# Table of mean nearest-neighbour distance, density and band gap for crystals that contain sulfur

The following mean nearest-neighbour distance, density and band gap of 8 crystals that contain sulfur were calculated with CP2K at the PBE level.

```
crystal,structure,mean nearest-neighbour distance (Å),density (g/cm³),band gap (eV)
Mg2TeS,R-3m,2.79,3.804,0.245
Cd7Te2Se2S3,Imm2,2.64,5.126,0.316
ZnS,NiAs type,2.57,4.787,0.396
Mg3Se2S,I-4m2,2.56,2.773,2.394
TiSnS4,Cmmm,2.45,3.694,0.000
TaNbS8,P422,2.28,4.631,0.000
ZrSeSN2,I-4m2,2.15,4.671,0.000
HfSeSN2,I-4m2,2.15,6.599,0.000
```

Where the band gap is larger, the mean nearest-neighbour distance is mostly larger too. Compare Mg3Se2S with Mg2TeS: the band gap is 2.394 eV against 0.245 eV, while the mean nearest-neighbour distance is 2.56 Å against 2.79 Å, so the mean nearest-neighbour distance of Mg3Se2S is smaller despite its larger band gap. Volumes from PBE are usually a little larger than measured ones, which makes the densities slightly too low.